For 9 crystals that contain platinum, we worked out the density and volume per atom. The method was TM, and the program was VASP. The table shows the values.

```
crystal	density (g/cm³)	volume per atom (Å³)
PtAs (NiAs type)	12.85	17.439
TiPtSi (Pnma)	10.29	14.574
CoPtSi (half-Heusler)	11.59	13.477
VPt (Pmma)	14.67	13.925
PtW (Pmma)	20.76	15.152
Ni3Pt (Cu3Au type)	13.15	11.714
TaPt3 (Cu3Au type)	20.55	15.477
PtSn (NiAs type)	13.06	19.949
TiAl2Pt (P4/mmm)	8.19	15.049
```

Of all the crystals, PtSn has the largest volume per atom (19.949 Å³). Ni3Pt has the smallest volume per atom (11.714 Å³). Looking at the volume per atom and the density together, we find no clear relation between them. I used a simple rule for density. It is the mean atomic mass over the volume per atom. With u and Å³, a factor of 1.6605 converts it to g/cm³. Compare PtW and TiAl2Pt. Their volume per atom is nearly equal, at 15.152 Å³ and 15.049 Å³. Their density differs clearly, at 20.76 g/cm³ and 8.19 g/cm³.